## Table of transverse speed of sound, shear modulus and maximum zone-centre phonon frequency without LO shift for crystals of space group Pmm2

Calculated data: transverse speed of sound, shear modulus and maximum zone-centre phonon frequency without LO shift of 15 crystals of space group Pmm2. Method: PET-OMat-S. Program: UPET.

| crystal | transverse speed of sound (km/s) | shear modulus (GPa) | max. phonon at Γ, no LO shift (cm⁻¹) |
|---|---|---|---|
| CuAgSnBi | 1.18 | 12.6 | 195.6 |
| ZnPbSbP | 1.83 | 20.3 | 274.5 |
| InNiCuSn | 1.61 | 21.6 | 219.0 |
| NbFePb2O6 | 1.78 | 23.9 | 777.3 |
| Al8As7P | 3.42 | 40.4 | 410.8 |
| FeCoPd2 | 2.15 | 46.2 | 228.7 |
| CoCu5AgPt | 2.07 | 46.5 | 234.0 |
| MgGaB2C2 | 4.01 | 57.1 | 1300.3 |
| V2GeSnH2 | 3.23 | 72.9 | 1383.7 |
| MnFe2Ni4Pt | 2.70 | 74.8 | 270.5 |
| Co6CuPd | 2.85 | 76.0 | 294.1 |
| Co4Ni5Cu3 | 2.91 | 76.4 | 275.0 |
| Fe2Ni2PdIr3 | 2.73 | 107.8 | 244.0 |
| TiNi3Ru3W | 3.21 | 116.1 | 245.8 |
| Hf3Nb5N8 | 3.90 | 156.8 | 640.1 |

There is a tendency here. Crystals with a higher transverse speed of sound usually have a higher maximum zone-centre phonon frequency without LO shift. Compare TiNi3Ru3W with NbFePb2O6. TiNi3Ru3W has the higher transverse speed of sound (3.21 km/s against 1.78 km/s), but its maximum zone-centre phonon frequency without LO shift is lower (245.8 cm⁻¹ against 777.3 cm⁻¹).